VASP was used with G0W0@PBE to calculate the minimum direct gaps of 7 crystals with the half-Heusler structure. The table gives the results. The geometries were not relaxed in these runs. They had been relaxed with PBE before. Mean atomic mass depends only on the formula. It is not a result of the calculations.

```
crystal  mean atomic mass (u)  minimum direct gap (eV)
NaLiSe                     36                     4.09
LiZnAs                     49                     1.17
LaOF                       58                     7.47
HgHF                       74                     1.68
TiCoSb                     76                     1.96
VRuSb                      91                     1.40
TiPtSn                    121                     1.78
```

Here the minimum direct gap does not follow the mean atomic mass in any clear pattern.